For 9 point defects in crystals that contain molybdenum, the table gives the outward shift of the neighbours and maximum gap near the Fermi level, all calculated in VASP at the PBE+D3(BJ) level.

| crystal | crystal structure | defect | mean outward shift of neighbours (Å) | max. gap near the Fermi level (eV) |
|---|---|---|---|---|
| MoSeS | P6_3mc | Se-on-S antisite, +1.5% biaxial strain in the (0001) plane, cell of 24 atoms | 0.0 | 0.64 |
| W3MoS8 | Pmm2 | S-on-W antisite (site 1 of 3), cell of 24 atoms | 0.0 | 0.34 |
| WMo2Se3S3 | Cm | Mo vacancy (next to 2 S and 4 Se), cell of 26 atoms | 0.0 | 0.55 |
| WMoSeS3 | P3m1 | S vacancy (site 1 of 3), cell of 23 atoms | 0.0 | 0.58 |
| WMo2S6 | Cm | S vacancy (site 5 of 6), cell of 26 atoms | 0.0 | 0.38 |
| WMoTeSe3 | P3m1 | Mo-on-W antisite (next to 6 Se), cell of 36 atoms | 0.0 | 0.63 |
| Mo2TeSe3 | P3m1 | Se-on-Te antisite, −1.5% biaxial strain in the (0001) plane, cell of 24 atoms | 0.0 | 0.67 |
| Mo2Se3S | P3m1 | Se vacancy (site 1 of 3), cell of 23 atoms | 0.0 | 0.26 |
| WMo3Se8 | P-6m2 | Se vacancy (site 3 of 4), cell of 35 atoms | 0.0 | 0.28 |

The largest maximum gap near the Fermi level in the table belongs to the Se-on-Te antisite in Mo2TeSe3, at 0.67 eV, and the smallest maximum gap near the Fermi level belongs to the Se vacancy in Mo2Se3S, at 0.26 eV. The maximum gap near the Fermi level doesn't follow the outward shift of the neighbours in any obvious pattern across this table.